## Films that contain phosphorus compared by minimum direct gap, ionisation energy and electron affinity

The table below holds calculated values of minimum direct gap, ionisation energy and electron affinity for 15 films that contain phosphorus. All of them come from r2SCAN+D3(BJ) runs in GPAW. We take the crystal structures from an earlier relaxation with PBE.

| crystal | crystal structure | film | minimum direct gap (eV) | ionisation energy (eV) | electron affinity (eV) |
|---|---|---|---|---|---|
| AlGaTlP3(010) | Imm2 | 6.0 Å | 1.11 | 5.4 | 4.764 |
| AlB2AsP2(11-20) | P3m1 | 8.7 Å | 1.06 | 5.3 | 4.577 |
| ZnGeP2(110) | I-42d | 3.9 Å | 1.57 | 5.9 | 4.423 |
| Al5Ga5As6P4(11-20) | – | 10 Å, P at the surface | 1.37 | 5.5 | 4.392 |
| GaInAsP(11-20) | P3m1 | 6.2 Å | 1.70 | 5.6 | 4.308 |
| B6P(0001) | R-3m | 7.9 Å | 1.52 | 5.7 | 4.262 |
| Al2GaP3(100) | I-4m2 | 7.8 Å | 2.07 | 5.9 | 4.232 |
| Ga3Sb2P(100) | I-4m2 | 8.5 Å | 0.59 | 4.8 | 4.207 |
| Al3Ga2As3P2(100) | Imm2 | 8.0 Å | 1.54 | 5.6 | 4.108 |
| Al2GaP2N(100) | I-4m2 | 7.3 Å | 1.26 | 5.2 | 3.938 |
| Ga4SbAsP2(11-20) | – | 8 Å, As at the surface | 1.62 | 5.4 | 3.904 |
| Al3AsP2(100) | Pmn2_1 | 3.9 Å | 2.71 | 6.2 | 3.670 |
| Ga4BiSbP2(11-20) | – | 8 Å, Bi at the surface | 1.39 | 4.9 | 3.662 |
| Li2InCuP2(001) | – | 7 Å, Li at the surface | 1.00 | 3.5 | 2.554 |
| Na2InCuP2(001) | – | 7 Å, Na at the surface | 0.46 | 2.3 | 1.790 |

Crystals with a larger minimum direct gap mostly have a higher ionisation energy as well. Ga4SbAsP2(11-20) and B6P(0001) go against this tendency: Ga4SbAsP2(11-20) has the larger minimum direct gap (1.62 eV against 1.52 eV), yet its ionisation energy is lower (5.4 eV against 5.7 eV). The minimum direct gap ranges from 0.46 eV for Na2InCuP2(001) to 2.71 eV for Al3AsP2(100).